We calculate the mean nearest-neighbour distance, band gap, formation energy and density of 7 crystals that contain chlorine with PBEsol in VASP and collect the values in the table below. The band gaps here come from PBEsol, which usually gives smaller values than experiment.

\begin{tabular}{lrrrr}
\hline
crystal & mean nearest-neighbour distance (Å) & band gap (eV) & formation energy (eV/atom) & density (g/cm³) \\
\hline
ScNbN2Cl2 (P-6m2) & 2.1308 & 0.0 & -1.07 & 3.92 \\
CsRbPb2Cl6 (P4/mmm) & 3.0305 & 1.8 & -1.51 & 3.98 \\
Cs2NaLaBr4Cl2 (I4/mmm) & 3.0209 & 4.4 & -2.05 & 3.77 \\
FeCuCl4 (Cmmm) & 2.3453 & 0.0 & -0.66 & 3.60 \\
Ag2BrCl (P3m1) & 2.5753 & 0.9 & -0.39 & 5.07 \\
CsKScAgCl6 (P4/nmm) & 2.7084 & 3.1 & -1.81 & 3.32 \\
Li2TaNbP2Cl2 (P-6m2) & 2.4656 & 0.0 & -0.65 & 5.11 \\
\hline
\end{tabular}

We split the table: the 3 crystals that contain caesium average 3.1 eV in band gap, the others 0.2 eV. In most pairs of crystals, the one with the larger band gap also has the larger mean nearest-neighbour distance. Cs2NaLaBr4Cl2 breaks the pattern relative to CsRbPb2Cl6. Its band gap is larger (4.4 eV against 1.8 eV), and still its mean nearest-neighbour distance is smaller (3.0209 Å against 3.0305 Å).